# Results for crystals of two elements: band gaps

Below are band gaps for 8 crystals of two elements, as obtained from calculations with LDA in Quantum ESPRESSO 7.5. Prior to these calculations, all structures had been relaxed with r2SCAN. The mean atomic mass follows directly from the composition and is not a calculation result.

| crystal | mean atomic mass (u) | band gap (eV) |
|---|---|---|
| Pt7Sb (Fm-3m) | 185.92 | 0.00 |
| SrSi2 (P4_132) | 47.93 | 0.00 |
| PdPb2 (I4/mcm) | 173.61 | 0.00 |
| InAg3 (P-3m1) | 109.61 | 0.00 |
| SnSe2 (Fd-3m) | 92.22 | 0.21 |
| SnS2 (Fd-3m) | 60.94 | 1.01 |
| SnO2 (Fd-3m) | 50.24 | 1.87 |
| GeO2 (I-42d) | 34.88 | 3.73 |

The band gap decreases steadily through the series SnO2 1.87 eV, SnS2 1.01 eV, SnSe2 0.21 eV, in which one element is replaced by the next heavier member of its group. Crystals with a larger band gap tend to have a lower mean atomic mass. The tendency does not hold for SnSe2 compared with SrSi2. With band gap values of 0.21 eV and 0.00 eV, their mean atomic masses are 92.22 u and 47.93 u, so the mean atomic mass of SnSe2 is higher.